Below are 7 crystals that contain antimony with their mean nearest-neighbour distance, Fermi velocity and shear modulus. The values come from PBE calculations in VASP 6.6.1.

<table>
<tr><th>crystal</th><th>structure</th><th>mean nearest-neighbour distance (Å)</th><th>mean Fermi velocity (×10⁵ m/s)</th><th>shear modulus (GPa)</th></tr>
<tr><td>GaBSbAs</td><td>R3m</td><td>2.245</td><td>9.11</td><td>55</td></tr>
<tr><td>InBSbAs</td><td>R3m</td><td>2.323</td><td>8.63</td><td>37</td></tr>
<tr><td>CuPtSb</td><td>half-Heusler</td><td>2.663</td><td>8.29</td><td>6</td></tr>
<tr><td>AlSb</td><td>Cmcm</td><td>2.811</td><td>7.76</td><td>26</td></tr>
<tr><td>MgPtSb</td><td>half-Heusler</td><td>2.750</td><td>7.69</td><td>35</td></tr>
<tr><td>PtSb</td><td>NiAs type</td><td>2.787</td><td>7.47</td><td>32</td></tr>
<tr><td>GaIr2Sb</td><td>P-6m2</td><td>2.633</td><td>7.29</td><td>60</td></tr>
</table>

The shear modulus tends to fall as the mean nearest-neighbour distance rises. Compare PtSb with CuPtSb: the mean nearest-neighbour distance is 2.787 Å and 2.663 Å respectively, so PtSb has the larger mean nearest-neighbour distance, yet its shear modulus is higher (32 GPa against 6 GPa). GaIr2Sb has the highest shear modulus in the table (60 GPa) and CuPtSb the lowest (6 GPa). Crystals that contain platinum (3 of them) have an average shear modulus of 24 GPa, and the others one of 44 GPa.